We report the distance to the site's neighbours and change in volume per atom of 8 tin-doped crystals that contain oxygen. All values were computed with MACE-MPA-0+D3(BJ) in MACE.

| crystal | crystal structure | defect | mean distance to neighbours (Å) | change in volume (%) |
|---|---|---|---|---|
| AlGaBi2O6 | R3 | Sn-doped, cell of 40 atoms | 2.1986 | −0.57 |
| ScAlBi2O6 | R3 | Sn-doped, cell of 30 atoms | 2.1788 | −1.74 |
| YTaO4 | P2/c | Sn-doped, cell of 24 atoms | 2.1059 | 1.63 |
| Sc2GaInO6 | R3 | Sn-doped, cell of 40 atoms | 2.0905 | 1.45 |
| VCr2AlO6 | R3 | Sn-doped, cell of 40 atoms | 2.0730 | 2.96 |
| AlGaCu2O4 | P-3m1 | Sn-doped, cell of 32 atoms | 2.0651 | 3.04 |
| AlGaIn2O6 | P-6m2 | Sn-doped, cell of 40 atoms | 2.0405 | 2.72 |
| Li2AlGaO4 | C222_1 | Sn-doped, cell of 32 atoms | 2.0021 | 2.38 |

Crystals with a larger change in volume per atom tend to have a smaller distance to the site's neighbours. The trend is not strict. Sn-doped VCr2AlO6 and Sn-doped Li2AlGaO4 run against this trend. Sn-doped VCr2AlO6 has the larger change in volume per atom (2.96 % against 2.38 %). Yet its distance to the site's neighbours is larger (2.0730 Å against 2.0021 Å).